## Calculation of mean nearest-neighbour distance and surface energy for films with (111) faces

For 7 films with (111) faces, the mean nearest-neighbour distance and surface energy were calculated with SevenNet-0 using SevenNet 0.13.0, and the values are given below.

| crystal | crystal structure | film | mean nearest-neighbour distance (Å) | surface energy (J/m²) |
|---|---|---|---|---|
| SrCa3(111) | Cu3Au type | 9.7 Å | 3.927 | 0.2 |
| In2Pt(111) | antifluorite | 14.9 Å | 2.792 | 0.5 |
| BaF2(111) | fluorite | 10.9 Å | 2.688 | 0.3 |
| NiPt3(111) | Cu3Au type | 9.0 Å | 2.648 | 1.6 |
| Cu3Au(111) | Cu3Au type | 6.4 Å | 2.630 | 1.1 |
| Fe3Si(111) | Cu3Au type | 4.1 Å | 2.470 | 1.8 |
| NiSi2(111) | fluorite | 6.3 Å | 2.328 | 0.8 |

The surface energy ranges from 0.2 J/m² for SrCa3(111) to 1.8 J/m² for Fe3Si(111). A tendency is seen for the surface energy to fall as the mean nearest-neighbour distance rises: a larger mean nearest-neighbour distance mostly goes with a lower surface energy. This tendency is not followed by NiPt3(111) and NiSi2(111). Although NiPt3(111) has the larger mean nearest-neighbour distance (2.648 Å, compared with 2.328 Å for NiSi2(111)), its surface energy of 1.6 J/m² is higher than the 0.8 J/m² of NiSi2(111). The mean nearest-neighbour distance is nearly the same for BaF2(111) (2.688 Å) and NiPt3(111) (2.648 Å), but the surface energy differs clearly: 0.3 J/m² against 1.6 J/m².